# Computed formation energy, density of states near the Fermi level and density for crystals that contain platinum

Using the unnamed code, the formation energy, density of states near the Fermi level and density of 17 crystals that contain platinum were calculated with PBEsol. The results are tabulated below.

| crystal | formation energy (eV/atom) | DOS within 0.2 eV of the Fermi level (states/eV per atom) | density (g/cm³) |
|---|---|---|---|
| CoNiPtSi3 (R3m) | -0.4323 | 0.516 | 8.2 |
| Pt3RuSiGe3 (Pm) | -0.5477 | 0.208 | 12.5 |
| Ti2AlPt (P4/mmm) | -0.6069 | 1.147 | 8.5 |
| CuPtTe2 (P4/mmm) | -0.0715 | 0.566 | 10.5 |
| Pd2Pt2SiGe (P-6m2) | -0.3837 | 0.573 | 13.5 |
| YPt2Si2 (I4/mmm) | -1.0867 | 0.583 | 10.6 |
| ZnPt (CsCl type) | -0.5158 | 0.474 | 15.5 |
| PaPt3 (P6_3/mmc) | -1.0071 | 0.457 | 19.3 |
| Ti2PtMo (Heusler) | -0.6689 | 0.368 | 10.7 |
| AuPtSn8 (C222) | -0.2305 | 0.391 | 9.2 |
| Fe3Pt (Cu3Au type) | -0.0346 | 1.163 | 12.2 |
| Co2PtSi6 (P-3m1) | -0.5575 | 0.253 | 6.6 |
| YGa3Pt (I-4m2) | -0.7372 | 0.425 | 9.2 |
| FePt (C2/m) | -0.1485 | 0.786 | 15.5 |
| PtSi (zinc blende) | -0.3602 | 0.403 | 9.6 |
| GdPt2Si2 (I4/mmm) | -1.0819 | 0.651 | 11.8 |
| LaPt2SiGe (Pmm2) | -1.0753 | 0.542 | 11.3 |

The density of states near the Fermi level and the density do not appear to be related in any clear way here. Of the listed crystals, PaPt3 has the highest density, at 19.3 g/cm³, and Co2PtSi6 the lowest, at 6.6 g/cm³.